Crystals of space group Cm, calculated volume per atom and Poisson's ratio

The volume per atom and Poisson's ratio of 14 crystals of space group Cm were calculated with PET-MAD-S 1.6, using UPET, and are given in the table.

| crystal | volume per atom (Å³) | Poisson's ratio |
|---|---|---|
| KLi3Tl2I3Br3 | 31.132 | 0.3254 |
| Mg4Te2SeS | 28.794 | 0.3325 |
| PtGe4Te3Se2 | 23.980 | 0.3854 |
| Al2In4As5N | 23.863 | 0.3009 |
| Mg5Zn3Se4S4 | 23.153 | 0.3223 |
| AlInP2 | 22.999 | 0.2756 |
| Y3Al2InN6 | 14.599 | 0.2927 |
| HfWN | 13.417 | 0.3060 |
| Si5GePbC5 | 13.051 | 0.2199 |
| GaIn4BN6 | 12.639 | 0.2950 |
| Ti2WMoO8 | 12.207 | 0.3266 |
| Ta5NbN6 | 11.476 | 0.2429 |
| Nb3W3C5 | 11.439 | 0.2632 |
| Nb3VN5 | 10.812 | 0.2526 |

A higher Poisson's ratio generally goes with a larger volume per atom here, though not in every case. Ti2WMoO8 and AlInP2 go against this: Ti2WMoO8 has the higher Poisson's ratio (0.3266 against 0.2756) but the smaller volume per atom (12.207 Å³ against 22.999 Å³). The 3 crystals that contain selenium have a mean Poisson's ratio of 0.3467, the rest 0.2819. Some of these crystals exist only on paper, and calculations of this kind do not show which ones can be made.